# Computed change in volume per atom and density of states near the Fermi level for point defects in crystals that contain tantalum

Each row is one of 7 point defects in crystals that contain tantalum, and the columns give its change in volume per atom and density of states near the Fermi level as calculated with r2SCAN+D3(BJ) using VASP.

```
crystal	crystal structure	defect	change in volume (%)	DOS within 0.4 eV of the Fermi level (states/eV per atom)
HfTaSe4	P-3m1	S-doped, cell of 24 atoms	-0.654	0.324
TaMoTe2Se2	P3m1	I-doped, cell of 24 atoms	0.167	0.243
TaSe2	R3m	25% P	-3.619	0.387
TaMoTeS3	P3m1	Br-doped, cell of 24 atoms	1.957	0.258
Ta2Se	P4/nmm	P-doped, cell of 24 atoms	-1.706	0.482
TaWS4	P-3m1	12.5% As	0.145	0.336
TaMoSeS3	P3m1	Sc-doped, cell of 24 atoms	1.817	0.211
```

The highest density of states near the Fermi level in the table belongs to P-doped Ta2Se (0.482 states/eV per atom), the lowest to Sc-doped TaMoSeS3 (0.211 states/eV per atom). Where the density of states near the Fermi level is higher, the change in volume per atom is usually smaller. One pair that goes against it is Br-doped TaMoTeS3 (density of states near the Fermi level 0.258 states/eV per atom, change in volume per atom 1.957 %) and I-doped TaMoTe2Se2 (density of states near the Fermi level 0.243 states/eV per atom, change in volume per atom 0.167 %). Br-doped TaMoTeS3 has the higher density of states near the Fermi level, yet its change in volume per atom is larger.